This table gives calculated lattice parameters a for 15 crystals of space group P-3m1 that contain tellurium. The method is LDA, and the calculations were done in SIESTA. The mean atomic mass is taken from the formula of each crystal. It is not a result of the calculations.

| crystal | a (Å) | mean atomic mass (u) |
|---|---|---|
| Mg2Al2Te2S3 | 3.91 | 50.44 |
| BTe | 3.56 | 69.20 |
| MgCdTe2 | 4.20 | 97.98 |
| Ga2Ge2Te5 | 4.07 | 102.52 |
| Cd3Te2Se | 4.11 | 111.90 |
| Ga2Sn2Te5 | 4.16 | 112.76 |
| Ge2Sb2Te5 | 4.23 | 114.09 |
| WTeS | 3.31 | 114.50 |
| Sn3Te2Se | 4.37 | 115.05 |
| In2Te3 | 4.22 | 122.49 |
| Cd2Sb2Te5 | 4.27 | 122.93 |
| HfTeSe | 3.77 | 128.35 |
| GeBi2Sb2Te7 | 4.31 | 135.61 |
| Pb3Te2Se | 4.46 | 159.30 |
| Pb2Bi2Te5 | 4.43 | 163.37 |

The lattice parameter a ranges from 3.31 Å for WTeS to 4.46 Å for Pb3Te2Se. Where the mean atomic mass is higher, the lattice parameter a is mostly larger too. Compare WTeS with MgCdTe2. With 114.50 u against 97.98 u, WTeS has the higher mean atomic mass. Its lattice parameter a, however, is smaller, at 3.31 Å against 4.20 Å. Likewise, HfTeSe has a higher mean atomic mass than Ge2Sb2Te5 (128.35 u against 114.09 u), while its lattice parameter a is smaller (3.77 Å against 4.23 Å). The mean atomic mass of Ge2Sb2Te5 is 114.09 u, close to the 114.50 u of WTeS. The lattice parameter a, however, is 4.23 Å for Ge2Sb2Te5 and 3.31 Å for WTeS.